Transverse speed of sound, basal-plane Drude plasma energy, product of resistivity and mean free path and density of states near the Fermi level of crystals of space group P6_3/mmc from calculation

We calculate the transverse speed of sound, basal-plane Drude plasma energy, product of resistivity and mean free path and density of states near the Fermi level of 8 crystals of space group P6_3/mmc with PBEsol, using VASP 6.6.1, and collect the results in the table below.

| crystal | transverse speed of sound (km/s) | basal-plane Drude plasma energy (eV) | resistivity × mean free path (×10⁻¹⁶ Ω m²) | DOS within 0.2 eV of the Fermi level (states/eV per atom) |
|---|---|---|---|---|
| ReB2 | 4.740 | 4.5 | 10.9 | 0.209 |
| Ag | 1.786 | 8.9 | 8.5 | 0.273 |
| LiAuGe | 1.585 | 5.8 | 11.8 | 0.280 |
| Au | 1.178 | 8.7 | 8.5 | 0.295 |
| SrRhAs | 2.187 | 5.8 | 11.2 | 0.909 |
| Ca | 2.287 | 2.5 | 21.9 | 1.300 |
| Ti2Zn | 2.902 | 3.0 | 8.9 | 1.683 |
| Pt | 1.740 | 7.7 | 4.5 | 1.754 |

In general, a higher basal-plane Drude plasma energy goes with a lower transverse speed of sound in this table. ReB2 does not fit this tendency: its basal-plane Drude plasma energy is higher than that of Ca (4.5 eV against 2.5 eV), yet its transverse speed of sound is higher, 4.740 km/s against 2.287 km/s.